This entry collects densities of states near the Fermi level of 7 crystals of space group P6_3/mmc that contain silicon. We calculated everything with PBE, using FLEUR MaX-R8.1. Mean atomic mass comes straight from the formula, not from the calculations.

| crystal | DOS within 0.2 eV of the Fermi level (states/eV per atom) | mean atomic mass (u) |
|---|---|---|
| Ni2Si | 0.581 | 48.49 |
| Co2Si | 0.912 | 48.65 |
| PdSi2 | 0.434 | 54.20 |
| NiPtSi | 0.562 | 93.95 |
| Pt2Si3 | 0.309 | 94.88 |
| PdPtSi | 0.554 | 109.86 |
| Pt2Si | 0.407 | 139.41 |

In most cases the crystal with the higher mean atomic mass has the lower density of states near the Fermi level. Not every pair follows it. For Co2Si the mean atomic mass is 48.65 u and for Ni2Si it is 48.49 u, but the density of states near the Fermi level of Co2Si (0.912 states/eV per atom) is higher than that of Ni2Si (0.581 states/eV per atom).